## Crystals of two elements, calculated formation energy and volume per atom

Listed here are 12 crystals of two elements and their formation energy and volume per atom, each value calculated by UPET with PET-MAD-S 1.6.

| crystal | structure | formation energy (eV/atom) | volume per atom (Å³) |
|---|---|---|---|
| Ge4Sn | C2/m | 0.0345 | 25.336 |
| Si5Sn | I-4m2 | 0.0945 | 22.329 |
| SiGe2 | Pm | 0.0044 | 21.872 |
| Si3Ge5 | Pm | 0.0219 | 21.755 |
| TiAs2 | Pnnm | −0.6942 | 17.278 |
| TaMo5 | P2/m | −0.0560 | 16.087 |
| Al3Pt2 | P-3m1 | −1.0739 | 16.013 |
| W2Mo | Cmmm | −0.0055 | 15.868 |
| Al5W | P6_322 | −0.1751 | 15.071 |
| TaV6 | I4/mmm | 0.0053 | 14.229 |
| TaC | P3m1 | −0.2362 | 13.974 |
| Hf3N4 | C2/m | −1.9275 | 13.029 |

On the whole, volume per atom follows formation energy: the higher the formation energy, the larger the volume per atom, with exceptions. TaV6 and TiAs2 go against this: TaV6 has the higher formation energy (0.0053 eV/atom against −0.6942 eV/atom) but the smaller volume per atom (14.229 Å³ against 17.278 Å³). Of all entries, Si5Sn has the highest formation energy, 0.0945 eV/atom, and Hf3N4 the lowest formation energy, −1.9275 eV/atom.